Computed transverse speed of sound and elastic constant C12 of crystals of space group R-3m

We calculated the transverse speed of sound and elastic constant C12 of 15 crystals of space group R-3m with PET-OMat-S+D3(BJ) in UPET, and the table collects the results.

```
crystal,transverse speed of sound (km/s),C12 (GPa)
ScInCu2O4,2.66,71.1
Sc2AlInN4,4.68,125.7
Cs2BrCl,1.27,7.0
CsPt2Te3,1.30,22.6
Zr3Si3N8,3.52,181.6
Cs4ZrHfBr12,1.14,9.9
AlP,4.27,52.5
MgSnN2,4.35,97.3
Sc3In2N5,4.33,108.2
MgPbN2,3.26,92.5
SrMgSe2,2.60,36.8
MgGeN2,5.30,97.8
ZnSiN2,3.99,144.4
BaNb2P2O11,3.57,68.7
Li2HCl,3.75,28.6
```

Among these crystals, Cs4ZrHfBr12 has the lowest transverse speed of sound, 1.14 km/s, while that of MgGeN2 is highest, 5.30 km/s. Crystals with a higher transverse speed of sound mostly have a higher elastic constant C12 as well. The tendency does not hold for MgSnN2 and Zr3Si3N8. Although MgSnN2 has the higher transverse speed of sound, 4.35 km/s compared with 3.52 km/s, its elastic constant C12 of 97.3 GPa is lower than the 181.6 GPa of Zr3Si3N8.

These results say nothing about whether each crystal can be made. Several exist only as calculated structures.